The substitution energy and distance to the site's neighbours listed here for 6 point defects in crystals that contain lithium are calculated values. We obtained them with PBE in SIESTA 5.4.2.

| crystal | crystal structure | defect | substitution energy (eV) | mean distance to neighbours (Å) |
|---|---|---|---|---|
| Li2PtH4 | I4/mmm | Ag-doped, cell of 28 atoms | 3.1 | 1.7277 |
| LiZn3SbO6 | R-3c | Cd-doped, cell of 44 atoms | 3.2 | 2.3605 |
| LiZnN | half-Heusler | Hg-doped, cell of 48 atoms | 4.5 | 2.3893 |
| Li6CoCl8 | Fm-3m | Zn-doped, cell of 30 atoms | 2.3 | 2.4935 |
| LiAg | R-3m | Zn-doped, cell of 32 atoms | -0.1 | 2.8240 |
| Li | R-3m | Au-doped, cell of 48 atoms | -1.5 | 2.8660 |

As a rule, the distance to the site's neighbours is smaller where the substitution energy is higher. This is a tendency, not a strict law. Hg-doped LiZnN and Ag-doped Li2PtH4 are an example where the tendency fails: the substitution energy of Hg-doped LiZnN is higher (4.5 eV against 3.1 eV), and still its distance to the site's neighbours, 2.3893 Å, is larger than the 1.7277 Å found for Ag-doped Li2PtH4. The largest distance to the site's neighbours here is that of Au-doped Li, 2.8660 Å, and the smallest is that of Ag-doped Li2PtH4, 1.7277 Å. Keep in mind that the defects are neutral and that their energies refer to exchange of atoms with the pure elements.